Films with (110) faces: calculated ionisation energy, minimum direct gap and electron affinity

Each of the 10 films with (110) faces in the table was calculated with r2SCAN in VASP, and the columns give the resulting ionisation energy, minimum direct gap and electron affinity. These calculations start from structures relaxed with another method, LDA.

| crystal | crystal structure | film | ionisation energy (eV) | minimum direct gap (eV) | electron affinity (eV) |
|---|---|---|---|---|---|
| AlSb(110) | zinc blende | 10.8 Å | 5.1 | 1.4 | 4.35 |
| CsKO(110) | half-Heusler | 11.7 Å | 2.2 | 1.4 | 0.77 |
| CsRb2Cl3(110) | – | 8 Å, Rb at the surface | 5.9 | 5.1 | 0.78 |
| HfO2(110) | rutile | 13.5 Å | 7.7 | 4.5 | 3.42 |
| ZrHfO4(110) | I4_1/a | 7.1 Å | 5.9 | 4.1 | 1.90 |
| CdO(110) | zinc blende | 14.2 Å | 5.9 | 0.5 | 5.37 |
| CsCl(110) | – | 8 Å, Cs at the surface | 5.7 | 5.2 | 0.45 |
| NbBO4(110) | I4_1/amd | 8.7 Å | 8.2 | 3.2 | 5.00 |
| CsTl2Cl3(110) | – | 8 Å, Tl at the surface | 6.3 | 3.3 | 3.53 |
| PbSe(110) | rock salt | 19.2 Å | 4.4 | 0.3 | 4.10 |

Of all entries, CsCl(110) has the largest minimum direct gap, 5.2 eV, and PbSe(110) the smallest, 0.3 eV. The electron affinity generally runs against the minimum direct gap: a larger minimum direct gap mostly comes with a smaller electron affinity.

Against this tendency, HfO2(110) combines a larger minimum direct gap than CsKO(110) (4.5 eV against 1.4 eV) with an electron affinity that is larger (3.42 eV against 0.77 eV). The mean minimum direct gap is 4.5 eV among the 3 crystals that contain chlorine and 2.2 eV among the others.